# Minimum direct gap and formation energy of crystals of space group Pm

This table covers 10 crystals of space group Pm. It shows minimum direct gap and formation energy. Each value is an r2SCAN+D3(BJ)-ATM result from the unnamed code.

```
crystal	minimum direct gap (eV)	formation energy (eV/atom)
GaIn3Sb2AsP	0.20	-0.27
Al3GaSb2AsP	1.15	-0.38
Mo4Te3Se5	1.07	-0.57
WSeS	1.35	-0.80
ZrHfSn2S8	1.63	-1.21
ZrTiS6	0.89	-1.37
Si2GeSnO8	3.27	-2.30
ZrSi2GeO8	2.08	-2.71
HfSi2GeO8	2.54	-2.74
K2TaNbO6	2.71	-2.88
```

Formation energy spans from -2.88 eV/atom for K2TaNbO6 to -0.27 eV/atom for GaIn3Sb2AsP. So GaIn3Sb2AsP has the highest formation energy and K2TaNbO6 the lowest formation energy. As a rule, a larger minimum direct gap goes with a lower formation energy. Some crystals may not follow it. One exception is Al3GaSb2AsP compared with ZrTiS6. The minimum direct gap of Al3GaSb2AsP is larger (1.15 eV against 0.89 eV). Its formation energy, -0.38 eV/atom, is still higher than the -1.37 eV/atom of ZrTiS6.

Not all of these crystals may be possible to make. The calculations do not settle this, and some exist only on paper.